**Computed band gap and effective hole mass for a set of crystals that contain titanium**

This table gives calculated band gap and effective hole mass for 6 crystals that contain titanium. The method is revTPSS, and the program is VASP. The geometries are those obtained by relaxing each crystal with LDA. Unlike the other columns, the mean atomic mass comes from the chemical formula, not from the calculations.

```
crystal    structure  band gap (eV)  mean atomic mass (u)  hole mass (mₑ)
ZrTiGe2O6       P4mm           1.36                 38.03            0.61
ZrTiGe2O6       I4mm           1.44                 38.03            0.59
ZrTiSn2O6       P4mm           0.93                 47.25            0.43
ZrTiPb2O6     P4/mmm           1.68                 64.95            0.41
TiSnPb2O6     P4/mmm           1.87                 67.70            0.45
HfTiPb2O6     P4/mmm           1.67                 73.68            0.40
```

As a rule, though not without exceptions, a larger effective hole mass goes with a lower mean atomic mass in this table. TiSnPb2O6 and ZrTiSn2O6 go against the tendency. With 0.45 mₑ against 0.43 mₑ, the effective hole mass of TiSnPb2O6 is larger, while its mean atomic mass, 67.70 u, is higher than that of ZrTiSn2O6, 47.25 u. The effective hole mass ranges from 0.40 mₑ for HfTiPb2O6 to 0.61 mₑ for ZrTiGe2O6 (P4mm).